Calculated electron affinity, ionisation energy and minimum direct gap for films that contain oxygen

Listed are 9 films that contain oxygen with their electron affinity, ionisation energy and minimum direct gap, all calculated with HSE06 as implemented in VASP 6.6.1. The geometries were relaxed with PBEsol prior to these calculations.

\begin{tabular}{lrrrrr}
\hline
crystal & crystal structure & film & electron affinity (eV) & ionisation energy (eV) & minimum direct gap (eV) \\
\hline
GeO2(100) & rutile & 6.6 Å & 5.8 & 9.699 & 4.181 \\
CdO(110) & rock salt & 6.7 Å & 5.1 & 5.725 & 0.649 \\
AlInO3(10-10) & P6\_3/mmc & 11.3 Å & 3.8 & 6.600 & 2.932 \\
ZrTiO4(100) & – & 10 Å, O at the surface & 3.4 & 7.382 & 4.231 \\
HfTiO4(100) & I-4m2 & 7.8 Å & 3.2 & 7.880 & 4.954 \\
SiGeN2O(001) & P2\_1 & 9.6 Å & 3.2 & 7.402 & 4.427 \\
Mg3ZnO4(010) & C2/m & 4.5 Å & 3.1 & 5.200 & 2.073 \\
Y2TeO2(100) & I4/mmm & 7.8 Å & 1.9 & 3.316 & 1.387 \\
La2YCu3O6(110) & C2/m & 7.2 Å & 1.3 & 5.003 & 3.676 \\
\hline
\end{tabular}

The ionisation energy of GeO2(100), 9.699 eV, is the highest ionisation energy listed, while that of Y2TeO2(100), 3.316 eV, is the lowest ionisation energy. In general, the ionisation energy is higher where the minimum direct gap is larger. The tendency does not hold for SiGeN2O(001) and GeO2(100). With a larger minimum direct gap (4.427 eV against 4.181 eV), SiGeN2O(001) still has a lower ionisation energy (7.402 eV against 9.699 eV).